# Project table of films that contain aluminium with surface energy and mean nearest-neighbour distance

We ran SevenNet-0 calculations in SevenNet on 13 films that contain aluminium and collected their surface energy and mean nearest-neighbour distance in the table below.

| crystal | crystal structure | film | surface energy (J/m²) | mean nearest-neighbour distance (Å) |
|---|---|---|---|---|
| Al12Mo(001) | Im-3 | 3.8 Å | 1.05 | 2.71 |
| Al2NiPt(100) | I4/mmm | 10.4 Å | 1.01 | 2.53 |
| Al3Ni(11-20) | R-3m | 8.4 Å | 1.09 | 2.49 |
| Mn2AlW(110) | Heusler | 4.1 Å | 2.50 | 2.48 |
| Al6CoNiRu4(010) | Cmmm | 6.2 Å | 2.15 | 2.45 |
| Al3Cu2(10-10) | P-3m1 | 10.8 Å | 1.12 | 2.45 |
| Al2CoNi2(010) | Imm2 | 5.3 Å | 1.96 | 2.45 |
| ZnAl3FeNi3(110) | P4mm | 10.3 Å | 1.41 | 2.44 |
| AlCo2Ni(100) | I4/mmm | 3.6 Å | 2.14 | 2.40 |
| Al2GaIn2P5(11-20) | R3m | 4.0 Å | 0.52 | 2.36 |
| YAlO3(11-20) | R-3c | 8.0 Å | 1.20 | 1.95 |
| AlGaCu2O4(001) | Pnnm | 7.3 Å | 1.00 | 1.86 |
| AlB2N3(100) | I-4m2 | 6.8 Å | 1.62 | 1.59 |

The surface energy ranges from 0.52 J/m² for Al2GaIn2P5(11-20) up to 2.50 J/m² for Mn2AlW(110). As far as this table goes, the surface energy and the mean nearest-neighbour distance are not related in any obvious way. Split the table in two: the 3 crystals that contain cobalt average 2.08 J/m² in surface energy, and the rest average 1.25 J/m².